## Mean nearest-neighbour distance and density of states near the Fermi level across a set of crystals that contain copper

We have now calculated the mean nearest-neighbour distance and density of states near the Fermi level for 11 crystals that contain copper, using PBEsol in Quantum ESPRESSO 7.5, and the results are collected in the table. We did not calculate the mean atomic mass. It is simply worked out from the formula.

```
crystal           mean atomic mass (u)  mean nearest-neighbour distance (Å)  DOS within 0.2 eV of the Fermi level (states/eV per atom)
CuPtSn2 (Pnnm)                  124.01                                 2.64                                                      0.373
NiCu4Ag2 (I4mm)                  75.52                                 2.50                                                      0.362
Cu3Ge (P6_3/mmc)                 65.82                                 2.56                                                      0.279
Cu3Ru (P-6m2)                    72.93                                 2.54                                                      0.777
GaCuS2 (P3m1)                    49.35                                 2.23                                                      0.105
TaCu (WC type)                  122.25                                 2.76                                                      0.625
Al5Ni2Cu2Rh (Cm)                 48.23                                 2.42                                                      0.359
CuSe (rock salt)                 71.26                                 2.52                                                      0.484
Al4CuIr (P4/mmm)                 60.62                                 2.53                                                      0.418
TiCu (P3m1)                      55.71                                 2.62                                                      0.938
Cs2CuF6 (Fm-3m)                  49.26                                 2.13                                                      0.595
```

None of the other crystals reaches the mean nearest-neighbour distance of TaCu, which is 2.76 Å, and none goes below that of Cs2CuF6, which is 2.13 Å. As a rough rule here, the higher the mean atomic mass, the larger the mean nearest-neighbour distance. NiCu4Ag2 and TiCu go against this. The mean atomic mass of NiCu4Ag2 is higher (75.52 u versus 55.71 u), but its mean nearest-neighbour distance, 2.50 Å, is smaller than the 2.62 Å of TiCu.